**Table of minimum direct gaps for crystals that contain indium**

For 6 crystals that contain indium I calculated the minimum direct gaps with MN15, running the calculations in VASP. The results are in the table that follows. The crystal structures used here had already been relaxed with r2SCAN. The mean atomic mass is given by the formula and does not depend on the calculations.

```
crystal            minimum direct gap (eV)  mean atomic mass (u)
In5SbAs4 (Imm2)                       0.79                   100
AlGaIn4As6 (P3m1)                     1.82                    84
GaInAsP (Pmm2)                        2.37                    73
AlGaIn4N6 (P3m1)                      2.81                    53
AlGaIn4P6 (P3m1)                      2.95                    62
Zn2InCuS4 (I-42m)                     3.61                    55
```

I find the largest minimum direct gap for Zn2InCuS4, 3.61 eV, and the smallest for In5SbAs4, 0.79 eV. Crystals with a higher mean atomic mass mostly have a smaller minimum direct gap. AlGaIn4P6 and AlGaIn4N6 go against this: with 62 u against 53 u, AlGaIn4P6 has the higher mean atomic mass, while its minimum direct gap (2.95 eV) is larger than that of AlGaIn4N6 (2.81 eV). The 3 crystals that contain arsenic have a mean minimum direct gap of 1.66 eV, the others one of 3.12 eV.